Listed below are 9 point defects in crystals that contain indium with their density of states near the Fermi level and maximum atomic spin moment. These are calculated values, obtained with PBEsol in the unnamed plane-wave code.

| crystal | crystal structure | defect | DOS within 0.4 eV of the Fermi level (states/eV per atom) | max. spin moment of an atom (μB) |
|---|---|---|---|---|
| CrIn2TeO8 | Cmmm | F-doped, cell of 24 atoms | 0.203 | 2.233 |
| Cr4InCuSe8 | F-43m | As-doped, cell of 28 atoms | 0.219 | 2.888 |
| MnInCu4 | P6_3mc | Cu-on-Mn antisite, cell of 36 atoms | 0.374 | 3.916 |
| In | I4/mmm | 6.25% Gd | 0.642 | 7.113 |
| InP | rock salt | 12.5% Fe | 0.667 | 1.305 |
| In2CoAu2 | P3m1 | far pair of Cu dopants, cell of 30 atoms | 0.777 | 0.899 |
| In2Ni9Sb | P4/mmm | In-on-Ni antisite (site 4 of 4), cell of 48 atoms | 0.918 | 0.000 |
| Ti5In2CoN2 | I4/mmm | 5% Zr | 0.973 | 0.520 |
| InNi3 | Cu3Au type | Ga-doped, cell of 32 atoms | 1.118 | 0.279 |

The highest density of states near the Fermi level belongs to Ga-doped InNi3 (1.118 states/eV per atom), and the lowest density of states near the Fermi level to F-doped CrIn2TeO8 (0.203 states/eV per atom). Crystals with a higher density of states near the Fermi level tend, on the whole, to have a smaller maximum atomic spin moment. An exception can be seen in In with 6.25% Gd, whose density of states near the Fermi level (0.642 states/eV per atom) is higher than that of F-doped CrIn2TeO8 (0.203 states/eV per atom), while its maximum atomic spin moment (7.113 μB) is larger than that of F-doped CrIn2TeO8 (2.233 μB).